Computed values for crystals of space group R3m that contain selenium: mean nearest-neighbour distances

The mean nearest-neighbour distances of 8 crystals of space group R3m that contain selenium are shown below. They were computed with SevenNet at the SevenNet-0 level. Unlike the other values, the mean atomic mass follows directly from the formula.

| crystal | mean atomic mass (u) | mean nearest-neighbour distance (Å) |
|---|---|---|
| MgInAsSe | 73.3 | 2.625 |
| NiSe | 68.8 | 2.378 |
| ZnCdTeSe | 96.1 | 2.590 |
| ZnPbTeSe | 119.8 | 2.674 |
| HgPbTeSe | 153.6 | 2.851 |
| ZnHgTeSe | 118.1 | 2.640 |
| CuPSe2 | 63.1 | 2.333 |
| CdPbTeSe | 131.5 | 3.004 |

- The mean nearest-neighbour distance of CdPbTeSe is 3.004 Å. This is the largest value in the table. The mean nearest-neighbour distance of CuPSe2 is the smallest, at 2.333 Å.
- Most crystals with a larger mean nearest-neighbour distance also show a higher mean atomic mass.
- The tendency does not hold for MgInAsSe and ZnCdTeSe. The mean nearest-neighbour distance of MgInAsSe is larger: 2.625 Å against 2.590 Å. But its mean atomic mass is lower: 73.3 u against 96.1 u.
- In the series ZnPbTeSe 2.674 Å, CdPbTeSe 3.004 Å, HgPbTeSe 2.851 Å, one element moves down its group. The mean nearest-neighbour distance does not change in one direction throughout.